Here 7 crystals of space group C2/m are set out with their volume per atom, density of states near the Fermi level and formation energy. None of these figures is measured: each was computed with r2SCAN in GPAW 26.7.0.

| crystal | volume per atom (Å³) | DOS within 0.2 eV of the Fermi level (states/eV per atom) | formation energy (eV/atom) |
|---|---|---|---|
| NbW2Si4Ge2 | 14.351 | 0.268 | -0.23 |
| HfNbRe2 | 16.701 | 0.499 | -0.16 |
| TiAl6Mo | 15.183 | 0.199 | -0.41 |
| Hf2TaNb2C5 | 11.672 | 0.306 | -0.90 |
| TiAl3 | 16.257 | 0.497 | -0.17 |
| ZrTi2MoGe4 | 17.773 | 0.518 | -0.38 |
| Al6CuRu2 | 13.857 | 0.195 | -0.52 |

Looking down the formation energy column, the values run from -0.90 eV/atom for Hf2TaNb2C5 up to -0.16 eV/atom for HfNbRe2. As a general tendency, where the volume per atom is larger, the formation energy is higher too. This does not hold for every pair. Although the volume per atom of ZrTi2MoGe4 (17.773 Å³) is larger than that of TiAl3 (16.257 Å³), the formation energy of ZrTi2MoGe4 is lower: -0.38 eV/atom against -0.17 eV/atom.